Calculated effective hole mass, effective electron mass, lattice parameter a and minimum direct gap of crystals with the zinc-blende structure

Table contents: effective hole mass, effective electron mass, lattice parameter a and minimum direct gap of 6 crystals with the zinc-blende structure, from revTPSS calculations performed with VASP.

```
crystal,hole mass (mₑ),electron mass (mₑ),a (Å),minimum direct gap (eV)
GaP,0.2,0.30,5.456,2.0
SiC,0.5,0.28,4.357,4.4
CuI,0.4,0.16,5.992,1.4
CuBr,0.5,0.15,5.670,0.6
CdS,0.3,0.13,5.906,1.2
CdTe,0.2,0.07,6.558,0.9
```

- In most cases the lattice parameter a is smaller where the effective electron mass is larger.
- Compared with SiC, GaP has a larger effective electron mass (0.30 mₑ against 0.28 mₑ), while its lattice parameter a is larger (5.456 Å against 4.357 Å).
- The largest lattice parameter a is found for CdTe, the smallest lattice parameter a for SiC.